Logged here are 9 crystals of space group P3m1 that contain sulfur with their elastic constant C13, elastic constant C33 and Young's modulus, computed at the SevenNet-0 level using SevenNet.

```
crystal      C13 (GPa)  C33 (GPa)  Young's modulus (GPa)
Zn2SeS            39.8        111                     67
Hg2SeS            32.8         69                     29
MgZnSeS           36.4         89                     56
MnCd2NiS4         36.3         97                     36
Zn3Cd3Se2S4       37.8         97                     50
Zn2Be2SeS3        40.1        136                     87
Cd2SeS            34.2         75                     39
MgCd5Se3S3        34.1         77                     40
Cd8Te4Se3S        28.4         59                     26
```

By and large, the Young's modulus rises with the elastic constant C13. Crystals whose elastic constant C13 is higher tend to have a Young's modulus that is higher. It does not hold for MnCd2NiS4 against MgCd5Se3S3: elastic constant C13 36.3 GPa against 34.1 GPa, but Young's modulus 36 GPa against 40 GPa, so the Young's modulus of MnCd2NiS4 is lower. With just one element replaced by the next in its group, the Young's modulus goes down step by step: Zn2SeS 67 GPa, Cd2SeS 39 GPa, Hg2SeS 29 GPa. The Young's modulus is highest for Zn2Be2SeS3 (87 GPa) and lowest for Cd8Te4Se3S (26 GPa).